Crystals that contain germanium: density, minimum optical phonon frequency, volume per atom and formation energy

Calculated density, minimum optical phonon frequency, volume per atom and formation energy (method SevenNet-0+D3(BJ), code SevenNet 0.13.0) are tabulated for 10 crystals that contain germanium.

| crystal | structure | density (g/cm³) | min. optical phonon at Γ (cm⁻¹) | volume per atom (Å³) | formation energy (eV/atom) |
|---|---|---|---|---|---|
| ZrGeO4 | R-3m | 6.19 | -121.50 | 10.2 | -2.2696 |
| ZrSi2GeO8 | I-4 | 5.17 | -71.42 | 9.3 | -2.5268 |
| Al2SiGeO7 | Cm | 3.81 | -37.60 | 10.6 | -2.6378 |
| GeSn2Se6 | P-31m | 5.71 | 39.52 | 25.3 | -0.3635 |
| LaNbGe2O6 | Amm2 | 4.59 | 40.79 | 17.1 | -2.1928 |
| ZrSi2GeO8 | Cmm2 | 5.02 | 80.10 | 9.6 | -2.5271 |
| HfGeO4 | I4_1/a | 8.41 | 124.28 | 10.4 | -2.7362 |
| Ge3N4 | I-43d | 5.73 | 132.49 | 11.3 | -0.1837 |
| Zn4Si3GeN8 | P1 | 5.19 | 132.82 | 10.6 | -0.7815 |
| TiPdGe | half-Heusler | 7.39 | 178.39 | 17.0 | -0.6525 |

In the table, HfGeO4 has the lowest formation energy, -2.7362 eV/atom, and Ge3N4 the highest, -0.1837 eV/atom. Where the formation energy is higher, the volume per atom is usually larger too. ZrSi2GeO8 (I-4) and HfGeO4 do not follow this: ZrSi2GeO8 (I-4) has the higher formation energy (-2.5268 eV/atom against -2.7362 eV/atom), but its volume per atom is smaller (9.3 Å³ against 10.4 Å³). Splitting the table into the 6 crystals that contain oxygen and the rest gives mean formation energies of -2.4817 eV/atom and -0.4953 eV/atom.

A negative value in the phonon frequency column marks an imaginary mode, so the structure in question is not stable in this form.